Each row of the table is one of 15 crystals of space group I4_1md. The columns hold Debye temperature, bulk modulus and volume per atom, and these were computed in MACE with MACE-MPA-0.

```
crystal  elastic Debye temperature (K)  bulk modulus (GPa)  volume per atom (Å³)
Ba2Te3                          145.48                27.5                  40.3
Ba2O3                           217.84                57.2                  19.6
LaMgSi                          314.15                58.6                  25.4
VGeS4                           334.06                66.1                  18.9
LaTiSi                          251.50                72.3                  24.0
VS                              578.28               161.6                  13.0
NbAs                            443.19               176.6                  17.5
HfGeO4                          511.95               185.4                  11.2
ScTaO4                          526.22               191.8                  12.2
NbP                             538.80               201.8                  15.5
VSiO4                           865.20               247.8                   9.1
TaS                             426.12               264.4                  15.2
W2Si3Ge                         568.26               269.8                  13.9
NbS                             486.91               281.6                  15.5
NbN                             669.62               354.7                  11.0
```

NbN has the highest bulk modulus in the table, 354.7 GPa. At the other end, Ba2Te3 has the lowest bulk modulus, 27.5 GPa. Compare the columns for bulk modulus and Debye temperature. Where the bulk modulus is higher, the Debye temperature is mostly higher too. Not every pair fits. Compare TaS (bulk modulus 264.4 GPa, Debye temperature 426.12 K) with VS (bulk modulus 161.6 GPa, Debye temperature 578.28 K). The bulk modulus is higher for TaS, and yet the Debye temperature is lower. Likewise, compare NbS with NbP. The bulk modulus is higher for NbS, at 281.6 GPa rather than 201.8 GPa. The Debye temperature does not follow this order. It is lower for NbS, 486.91 K against 538.80 K. It helps to look at a subset. Among the crystals, 4 contain niobium. Their mean bulk modulus is 253.7 GPa, against 145.7 GPa for the remaining ones.